**Current results on density of states near the Fermi level and formation energy for crystals that contain silicon**

This report covers 9 crystals that contain silicon. For each of them I calculated the density of states near the Fermi level and formation energy with PBE in VASP 6.6.1, and the table gives the values.

```
crystal      structure  DOS within 0.2 eV of the Fermi level (states/eV per atom)  formation energy (eV/atom)
SrHg2Si2        I4/mmm                                                      0.206                       −0.16
ZrSiO           P4/nmm                                                      0.183                       −1.80
Ag6Si2B          P-62m                                                      0.312                        0.39
CoPt2Si6         P-3m1                                                      0.185                       −0.45
ScIrSi3           I4mm                                                      0.321                       −0.62
Hf2CoPt3Si4      P-4m2                                                      0.550                       −0.73
NaPdSi2           Cmcm                                                      0.461                       −0.22
ZrHfMo2Si4        Pmm2                                                      0.598                       −0.32
Si2GeSnP4          I-4                                                      0.321                        0.08
```

As far as these results go, there is no clear link between density of states near the Fermi level and formation energy. I find the highest density of states near the Fermi level for ZrHfMo2Si4, at 0.598 states/eV per atom, and the lowest density of states near the Fermi level for ZrSiO, at 0.183 states/eV per atom.